Bulk modulus, shear modulus and Fermi velocity computed for a set of crystals that contain indium

The table lists bulk modulus, shear modulus and Fermi velocity for 8 crystals that contain indium, calculated with vdW-DF-cx in SIESTA.

| crystal | structure | bulk modulus (GPa) | shear modulus (GPa) | mean Fermi velocity (×10⁵ m/s) |
|---|---|---|---|---|
| LiIn2Pt | Heusler | 87.0 | 29.58 | 11.3 |
| Li2InPd | F-43m | 64.4 | 21.92 | 8.8 |
| LiIn2Rh | Heusler | 94.0 | 38.15 | 8.9 |
| YIn3 | Cu3Au type | 61.5 | 30.44 | 7.4 |
| InSe | NiAs type | 51.7 | 24.74 | 7.6 |
| ScIn3 | Cu3Au type | 62.4 | 26.08 | 6.5 |
| InP | WC type | 64.2 | 22.91 | 8.4 |
| Li2InPt | F-43m | 78.7 | 25.11 | 8.7 |

As a rule, though not without exceptions, the Fermi velocity is higher for crystals whose bulk modulus is higher. The tendency does not hold for ScIn3 and InSe. Although the bulk modulus of ScIn3 is higher (62.4 GPa compared with 51.7 GPa), its Fermi velocity of 6.5 ×10⁵ m/s is lower than the 7.6 ×10⁵ m/s of InSe. Of all the entries, LiIn2Pt reaches the highest Fermi velocity and ScIn3 the lowest, with 11.3 ×10⁵ m/s and 6.5 ×10⁵ m/s respectively.